Listed below are 9 crystals that contain arsenic together with their effective electron mass, effective hole mass and minimum direct gap, as calculated with rSCAN using GPAW 26.7.0. Before these calculations, all structures were relaxed with PBE. Unlike the other columns, the mean atomic mass is obtained from the formula rather than from the calculations.

```
crystal                electron mass (mₑ)  hole mass (mₑ)  minimum direct gap (eV)  mean atomic mass (u)
LiGaAsCl (I2_12_12_1)                0.51             0.8                      1.4                 46.76
Al2Ga2AsP3 (Fmm2)                    0.37             0.3                      1.9                 45.16
Al4AsP3 (P-43m)                      0.30             0.3                      1.6                 34.47
Al2SbAs (P-4m2)                      0.15             0.2                      1.0                 62.66
Na5Sr2As3 (I4/mmm)                   0.14             0.8                      0.8                 51.50
GaCuAsCl (I2_12_12_1)                0.12             0.9                      0.6                 60.91
GaAuAsCl (I2_12_12_1)                0.12             0.3                      0.9                 94.27
GaCuAsBr (I2_12_12_1)                0.08             0.6                      0.5                 72.02
AlIn2As2P (Cm)                       0.07             0.1                      0.9                 72.91
```

The effective electron mass and the mean atomic mass tend to move in opposite directions: where the effective electron mass is larger, the mean atomic mass is mostly lower. LiGaAsCl and Al4AsP3 run against this tendency. LiGaAsCl has the larger effective electron mass of the two (0.51 mₑ and 0.30 mₑ), while its mean atomic mass is higher (46.76 u and 34.47 u). Of all entries, LiGaAsCl shows the largest effective electron mass and AlIn2As2P the smallest, with values of 0.51 mₑ and 0.07 mₑ.